For 17 crystals that contain silicon, minimum direct gap and effective electron mass were calculated with PBEsol using VASP and are tabulated below. Unlike the other columns, the mean atomic mass is taken from the formula.

| crystal | structure | minimum direct gap (eV) | mean atomic mass (u) | electron mass (mₑ) |
|---|---|---|---|---|
| Cd3SiO5 | P4/nmm | 0.960 | 49.48 | 0.2 |
| Mg3ZnSi4N8 | P1 | 4.165 | 22.67 | 0.4 |
| SiGeSn2O8 | P2/m | 1.430 | 38.84 | 0.2 |
| Si5GeN8 | R-3m | 2.334 | 23.22 | 0.3 |
| Mg2HfSiO6 | Cc | 4.790 | 35.12 | 0.4 |
| SiGe5 | P2_1 | 0.599 | 65.21 | 0.1 |
| Ba3Si6N4O9 | P3 | 4.613 | 35.48 | 0.4 |
| SiGe6O8 | F-43m | 2.450 | 39.46 | 0.6 |
| HfSi2GeO8 | P3 | 4.589 | 36.27 | 0.7 |
| Mg2SiGeO6 | R3 | 4.799 | 24.53 | 0.4 |
| Cd4Si3GeN8 | P1 | 1.941 | 44.91 | 0.3 |
| SrCaSi | Pnma | 0.349 | 51.93 | 0.2 |
| SiO2 | P2_13 | 5.670 | 20.03 | 0.6 |
| SiGeSn2O8 | Pm | 1.477 | 38.84 | 0.2 |
| Cd2Si2AsP3 | C2 | 1.167 | 56.10 | 0.3 |
| BeAg2SiO4 | Pc | 1.141 | 39.60 | 0.4 |
| Li4Hf2SiGeO10 | P-4m2 | 4.688 | 35.86 | 0.6 |

Of all entries, SiO2 has the largest minimum direct gap and SrCaSi the smallest minimum direct gap, at 5.670 eV and 0.349 eV. Where the minimum direct gap is larger, the mean atomic mass is mostly lower. Li4Hf2SiGeO10 is an exception: its minimum direct gap is larger than that of Si5GeN8 (4.688 eV against 2.334 eV), yet its mean atomic mass is higher (35.86 u against 23.22 u). Mean minimum direct gap: 4.689 eV for the 3 crystals that contain hafnium, 2.364 eV for the rest.